**Films with (010) faces that contain phosphorus: mean nearest-neighbour distance and surface energy**

Here we turn to 18 films with (010) faces that contain phosphorus, whose mean nearest-neighbour distance and surface energy were calculated with PET-OMAD-S. All calculations were made in UPET 0.3.1, and the table below sets out the results.

```
crystal	crystal structure	film	mean nearest-neighbour distance (Å)	surface energy (J/m²)
In3As2P(010)	Imm2	6.3 Å	2.580	0.571
TaNbAsP(010)	Imm2	6.8 Å	2.505	2.550
Nb4As3P(010)	Cm	3.4 Å	2.484	2.034
AlIn2P3(010)	Imm2	6.1 Å	2.439	0.786
Al5SbAs3P(010)	Cm	8.1 Å	2.425	0.747
Al6As5P(010)	Cm	6.0 Å	2.412	0.828
Al3GaIn2As3P3(010)	Cm	12.1 Å	2.403	0.756
Ga2InAsP2(010)	Imm2	6.0 Å	2.401	0.839
Al4SbAsP2(010)	Cm	8.1 Å	2.393	0.743
AlGa2As2P(010)	Imm2	5.9 Å	2.389	0.683
Ga3InAs2P2(010)	Cm	6.0 Å	2.386	0.730
Ga3As2P(010)	Imm2	12.0 Å	2.380	0.656
Al5As3P2(010)	Cm	5.9 Å	2.376	0.906
AlGa3As2P2(010)	Cm	5.9 Å	2.366	0.804
AlGa2In2P5(010)	Cm	4.0 Å	2.337	0.679
RuPSe(010)	P2_1/c	5.9 Å	2.286	1.307
WP2(010)	Cmc2_1	16.8 Å	2.273	1.449
AlGaPN(010)	Cm	8.7 Å	1.998	0.816
```

Of all the crystals in the table, In3As2P(010) has the largest mean nearest-neighbour distance, 2.580 Å, and AlGaPN(010) the smallest, 1.998 Å. In this set of crystals, knowing the mean nearest-neighbour distance tells us little about the surface energy. The two show no clear connection.